Calculated maximum atomic spin moment and maximum gap near the Fermi level for point defects in crystals that contain oxygen

Using VASP with TPSS, the maximum atomic spin moment and maximum gap near the Fermi level were calculated for 13 point defects in crystals that contain oxygen, and the results are collected in the table below. For the relaxation of the crystal structures, PBEsol was used, a different method from the one behind these values.

```
crystal    crystal structure                                                               defect  max. spin moment of an atom (μB)  max. gap near the Fermi level (eV)
LuPO4               I4_1/amd                                         Lu vacancy, cell of 35 atoms                               0.3                                 5.9
Al2O3                   R-3c                                         Al vacancy, cell of 39 atoms                               0.4                                 5.8
ZrHfO4                    Pc                                         Zr vacancy, cell of 23 atoms                               0.5                                 3.9
SiO2                    P2_1                           Si vacancy (site 1 of 2), cell of 35 atoms                               0.8                                 3.8
HfO2                I4_1/amd  Nb-doped, −0.5% biaxial strain in the (001) plane, cell of 30 atoms                               0.7                                 3.7
NaHO                  P2_1/m                                         Na vacancy, cell of 23 atoms                               0.2                                 3.4
Hf3TiO8                I-42m                                     H interstitial, cell of 25 atoms                               0.6                                 3.4
LiNbO3                   R3c                                           Ti-doped, cell of 40 atoms                               0.1                                 3.3
YScTa2O8                  P2                                            W-doped, cell of 24 atoms                               0.7                                 3.2
ZrHf3O8                 P2/m                           Hf vacancy (site 2 of 2), cell of 23 atoms                               0.6                                 3.0
ZnCdW2O8                  P2                                                              12.5% F                               0.7                                 2.8
LiTa2AgO6                 R3                           Ta vacancy (site 2 of 2), cell of 39 atoms                               0.4                                 1.9
BaZrO3      cubic perovskite                                                              16.7% N                               0.5                                 1.7
```

The maximum atomic spin moment ranges from 0.1 μB for Ti-doped LiNbO3 up to 0.8 μB for the Si vacancy in SiO2. For this set of crystals, the maximum atomic spin moment does not follow the maximum gap near the Fermi level in any obvious way.